Calculated band gap, electron affinity and ionisation energy for 6 films that contain caesium. Method: r2SCAN. Code: GPAW. Crystal structures: relaxed with PBEsol first. The values here were calculated on those.

```
crystal	crystal structure	film	band gap (eV)	electron affinity (eV)	ionisation energy (eV)
CsCl(110)	CsCl type	5.7 Å	5.2	0.529	5.74
Cs2PdF6(110)	Fm-3m	12.6 Å	2.6	5.012	7.57
Cs2HfCl6(110)	Fm-3m	10.9 Å	4.5	2.956	7.49
CsI(001)	rock salt	7.6 Å	4.7	0.991	5.70
CsKH2(001)	–	11 Å, Cs at the surface	1.7	0.344	2.06
Cs2Ga2Br3Cl3(110)	Fmm2	7.5 Å	3.1	2.850	5.91
```

Most crystals here follow one pattern. The larger the electron affinity, the higher the ionisation energy. A few break it. CsI(001) and CsCl(110) go against this. Electron affinity: 0.991 eV for CsI(001), 0.529 eV for CsCl(110). Ionisation energy: 5.70 eV for CsI(001), 5.74 eV for CsCl(110). So CsI(001) has the larger electron affinity but the lower ionisation energy.